**Table of band gap and density for crystals that contain indium**

This table holds calculated band gap and density for 10 crystals that contain indium. The calculations used PBE+D3(BJ) and were run in the unnamed plane-wave code.

```
crystal                band gap (eV)  density (g/cm³)
InS (P6_3mc)                   0.751              4.6
Al2GaIn9Te3Se9 (P31m)          0.522              5.2
GaInSe2 (P-6m2)                0.482              5.3
NaInCl4 (P3m1)                 0.426              3.2
GaInSe2 (P3m1)                 0.348              5.3
GaInTeS (R3m)                  0.317              5.1
GaIn3Se4 (Pm)                  0.309              5.4
InTe (P6_3/mmc)                0.259              5.7
In2TeSeS (R3m)                 0.000              6.1
InN (rock salt)                0.000              8.4
```

- The highest density in the table belongs to InN (8.4 g/cm³), the lowest to NaInCl4 (3.2 g/cm³).
- Crystals with a higher density mostly have a smaller band gap.
- Against this trend, GaInSe2 (P-6m2) has a band gap of 0.482 eV, which is larger than the 0.317 eV of GaInTeS, although its density of 5.3 g/cm³ is higher than the 5.1 g/cm³ of GaInTeS.
- Al2GaIn9Te3Se9 and NaInCl4 likewise do not follow the tendency. With 5.2 g/cm³ against 3.2 g/cm³, Al2GaIn9Te3Se9 has the higher density, while its band gap, 0.522 eV, is larger than the 0.426 eV of NaInCl4.